# A comparison of crystals that contain indium by effective electron mass and band gap

In the table I have put together the effective electron mass and band gap of 11 crystals that contain indium. I calculated every value myself in the unnamed plane-wave code at the PBE level.

```
crystal             electron mass (mₑ)  band gap (eV)
Al3GaInAs5 (R3m)                  0.05            0.3
Ga4In4As3P5 (Amm2)                0.03            0.3
AlIn3As2P2 (Amm2)                 0.04            0.4
ScInN2 (P4/mmm)                   0.09            0.4
InAuS3 (C2/c)                     0.64            0.5
Sc3InN4 (C2/m)                    0.41            0.8
AlIn3P4 (Amm2)                    0.08            0.9
Ga4InP5 (R3m)                     0.09            0.9
In2AsO5 (P-1)                     0.54            1.6
Zn2Al3InO8 (Cm)                   0.28            2.1
KInF4 (I-4m2)                     0.74            4.0
```

When I compared the effective electron mass with the band gap, a larger effective electron mass was most of the time linked to a larger band gap. I noticed at least one case that does not fit. With 0.64 mₑ, the effective electron mass of InAuS3 is larger than the 0.28 mₑ of Zn2Al3InO8, but the band gap of InAuS3 is smaller, at 0.5 eV against 2.1 eV.